## Mean nearest-neighbour distance and density across crystals that contain iron

For 8 crystals that contain iron I calculated the mean nearest-neighbour distance and density with PET-MAD-S 1.6, using UPET 0.3.1, and collected the results below. The mean atomic mass is simply taken from each formula and isn't part of the calculated results.

```
crystal    structure  mean nearest-neighbour distance (Å)  density (g/cm³)  mean atomic mass (u)
TaFeP           Pnma                               2.3496             11.9                 89.26
Hf2Fe4SnC     P4/mmm                               2.5183             11.5                 88.89
Ti2Fe4SnC     P4/mmm                               2.4308              8.0                 56.23
FeNiB2        P2_1/m                               1.9247              7.3                 34.04
BaFe2As2      I4/mmm                               2.5192              6.8                 79.77
FeNiP2Br2         Pm                               2.2791              5.4                 56.05
BaFe2S3         Cmcm                               2.3303              4.8                 57.53
LiFeP         P4/nmm                               2.3290              3.9                 31.25
```

There is a rough trend. A larger mean nearest-neighbour distance usually comes with a higher mean atomic mass. BaFe2As2 and TaFeP go against this. BaFe2As2 has the larger mean nearest-neighbour distance of the two (2.5192 Å against 2.3496 Å), yet its mean atomic mass is lower: 79.77 u against 89.26 u.